Using HSE06@PBE in GPAW 26.7.0, I worked out the band gap, ionisation energy and electron affinity for 20 films that contain oxygen, and these calculated values make up the table below. All structures had first been relaxed with PBE, and these relaxed structures were then used for the calculations.

| crystal | crystal structure | film | band gap (eV) | ionisation energy (eV) | electron affinity (eV) |
|---|---|---|---|---|---|
| MgZn3O4(010) | Amm2 | 11.9 Å | 0.20 | 6.312 | 6.1 |
| ZrGeSeO3(001) | – | 11 Å, Se at the surface | 1.19 | 5.202 | 4.0 |
| Zn2CdO3(110) | – | 10 Å, Cd at the surface | 1.79 | 6.611 | 4.8 |
| Zn4CdO5(10-10) | – | 14 Å, Cd at the surface | 2.02 | 6.465 | 4.4 |
| GeO2(001) | Pa-3 | 4.8 Å | 2.57 | 8.826 | 6.3 |
| InGaZnO4(11-20) | R3m | 5.0 Å | 2.64 | 7.182 | 4.5 |
| Li2PdO2(010) | Immm | 7.6 Å | 2.77 | 5.462 | 2.7 |
| AlBiO3(001) | C2/m | 13.5 Å | 2.81 | 6.164 | 3.4 |
| ZnO(10-10) | wurtzite | 5.7 Å | 2.97 | 7.389 | 4.4 |
| SnO2(0001) | P3_221 | 12.8 Å | 2.98 | 8.794 | 5.8 |
| ZrHfSeO3(010) | – | 10 Å, Se at the surface | 3.10 | 6.978 | 3.9 |
| ZrSO(001) | P2_13 | 8.6 Å | 3.25 | 5.675 | 2.4 |
| Na2HgO2(110) | I4/mmm | 4.9 Å | 3.51 | 6.094 | 2.6 |
| LiPbIO(010) | C2/m | 6.1 Å | 3.74 | 6.344 | 2.6 |
| MgO(11-20) | P6_3/mmc | 8.8 Å | 4.55 | 6.589 | 2.0 |
| ZnWO4(010) | P2/c | 11.6 Å | 4.83 | 8.535 | 3.7 |
| LiAlO2(11-20) | R-3m | 7.1 Å | 4.90 | 7.011 | 2.1 |
| ZrHfO4(001) | P2_1/c | 8.1 Å | 5.06 | 7.541 | 2.5 |
| Sr2ZrHfO6(001) | P2_1/c | 8.8 Å | 5.10 | 6.967 | 1.9 |
| PbCO3(010) | Pnma | 5.2 Å | 5.43 | 7.909 | 2.5 |

The data suggest that the electron affinity tends to decrease as the band gap increases, even if not every crystal follows this. SnO2(0001) and ZrGeSeO3(001) are a case where the tendency fails, since SnO2(0001) has the larger band gap (2.98 eV compared with 1.19 eV) but an electron affinity that is larger (5.8 eV compared with 4.0 eV). A further exception is found with ZnWO4(010) and ZrSO(001). Here ZnWO4(010) has the larger band gap (4.83 eV against 3.25 eV), yet its electron affinity is larger than that of ZrSO(001) (3.7 eV against 2.4 eV). The band gap ranges from 0.20 eV for MgZn3O4(010) up to 5.43 eV for PbCO3(010). For the 3 crystals that contain hafnium, the average band gap comes to 4.42 eV, against 3.07 eV for the remaining crystals.